For 12 crystals of three elements, the elastic constant C13, maximum zone-centre phonon frequency without LO shift and elastic constant C11 given in the table were obtained from MACE-MPA-0+D3(BJ) calculations performed with MACE.

```
crystal	structure	C13 (GPa)	max. phonon at Γ, no LO shift (cm⁻¹)	C11 (GPa)
As4Te3S3	R3m	22.80	279	52.5
YSiTe3	P-31m	4.04	499	59.5
GeBiTe3	R-3	21.96	269	61.0
LiScO2	P4_12_12	53.32	630	84.7
Sc2TeSe2	R3m	4.88	265	87.0
Sn4TeS7	P3m1	11.97	310	118.2
AlInP2	P-4m2	74.93	411	157.2
La5LuO9	P3m1	83.28	526	182.9
Lu3GaO6	R3	105.62	617	289.5
Mg4ZnO5	I4/mmm	101.31	577	319.2
Ga5BN6	R3	77.96	737	349.6
LuAl3O6	R3	103.53	737	378.8
```

A mean maximum zone-centre phonon frequency without LO shift of 324 cm⁻¹ is found for the 5 crystals that contain tellurium, against 605 cm⁻¹ for the remaining crystals. The maximum zone-centre phonon frequency without LO shift and the elastic constant C13 tend to increase together, so that crystals whose maximum zone-centre phonon frequency without LO shift is higher mostly show a higher elastic constant C13. This trend does not hold for every pair, however. Of YSiTe3 and As4Te3S3, YSiTe3 has the higher maximum zone-centre phonon frequency without LO shift (499 cm⁻¹ against 279 cm⁻¹), yet its elastic constant C13 (4.04 GPa) is lower than that of As4Te3S3 (22.80 GPa).